**Crystals of space group Fm-3m that contain phosphorus compared by minimum optical phonon frequency, bulk modulus, lattice parameter a and maximum zone-centre phonon frequency without LO shift**

The table below lists the minimum optical phonon frequency, bulk modulus, lattice parameter a and maximum zone-centre phonon frequency without LO shift of 6 crystals of space group Fm-3m that contain phosphorus, calculated with PBEsol in VASP.

```
crystal,min. optical phonon at Γ (cm⁻¹),bulk modulus (GPa),a (Å),"max. phonon at Γ, no LO shift (cm⁻¹)"
K2TaPO6,200.61,220.3,7.49,875.5
Sr2InPO6,-100.43,175.4,7.70,830.3
NaPF6,-32.71,21.1,7.82,803.6
Ba2BiPO6,107.85,150.8,8.12,735.1
Ba2SbPO6,-67.72,153.4,8.06,680.9
K3P,78.41,17.1,7.86,144.8
```

The minimum optical phonon frequency ranges from −100.43 cm⁻¹ for Sr2InPO6 to 200.61 cm⁻¹ for K2TaPO6. Across these crystals, knowing the minimum optical phonon frequency says little about the maximum zone-centre phonon frequency without LO shift.

The phonon frequencies below include negative entries, which by convention mark imaginary modes and indicate that this form of the structure is not stable.